This table gives calculated values, not measured ones: the refractive index at 193 nm and volume per atom of 9 crystals that contain oxygen, obtained with PBEsol in GPAW.

| crystal | structure | refractive index at 193 nm | volume per atom (Å³) |
|---|---|---|---|
| Zr3HfO8 | I-42m | 2.6 | 10.99 |
| ScAl2Ag3O6 | C2/m | 1.3 | 11.80 |
| SrNbO3 | R-3c | 1.6 | 12.87 |
| V2MoO8 | Cmm2 | 1.7 | 12.95 |
| HfGeO3 | cubic perovskite | 1.3 | 13.51 |
| W3MoO12 | I4mm | 1.5 | 13.90 |
| SiGeO4 | I-4 | 2.1 | 15.37 |
| LaYO3 | cubic perovskite | 1.6 | 15.48 |
| Ba3SnO4 | Amm2 | 2.1 | 19.92 |

Across these crystals, knowing the volume per atom tells little about the refractive index at 193 nm.